Crystals that contain magnesium compared by band gap and effective hole mass

Below are 8 crystals that contain magnesium. Their band gap and effective hole mass were calculated using mBJ as implemented in VASP 6.6.1. The geometries used here come from an earlier relaxation with r2SCAN. The mean atomic mass column is derived from the formula and is not a result of the runs.

<table>
<tr><th>crystal</th><th>band gap (eV)</th><th>hole mass (mₑ)</th><th>mean atomic mass (u)</th></tr>
<tr><td>MgZnSn2As4 (Aem2)</td><td>0.5</td><td>0.6</td><td>78</td></tr>
<tr><td>Mg4TeSe3 (P3m1)</td><td>2.9</td><td>0.6</td><td>58</td></tr>
<tr><td>Mg3Si2Ge2SnN8 (P1)</td><td>2.5</td><td>2.1</td><td>32</td></tr>
<tr><td>Mg4ZnCdO6 (P-3m1)</td><td>3.7</td><td>1.9</td><td>31</td></tr>
<tr><td>CaMgNi4O8 (I-4)</td><td>1.1</td><td>2.1</td><td>31</td></tr>
<tr><td>Mg3ZnSi2Ge2N8 (P1)</td><td>4.3</td><td>1.8</td><td>28</td></tr>
<tr><td>Mg2ZnO3 (P-6m2)</td><td>3.9</td><td>2.7</td><td>27</td></tr>
<tr><td>MgTiO3 (C2/m)</td><td>4.4</td><td>3.2</td><td>24</td></tr>
</table>

Crystals with a larger effective hole mass tend to have a lower mean atomic mass. Compare Mg3Si2Ge2SnN8 and Mg3ZnSi2Ge2N8: 2.1 mₑ against 1.8 mₑ for the effective hole mass, but 32 u against 28 u for the mean atomic mass, so the mean atomic mass of Mg3Si2Ge2SnN8 is higher despite its larger effective hole mass. The 4 crystals that contain oxygen have a mean effective hole mass of 2.5 mₑ, against 1.3 mₑ for the rest.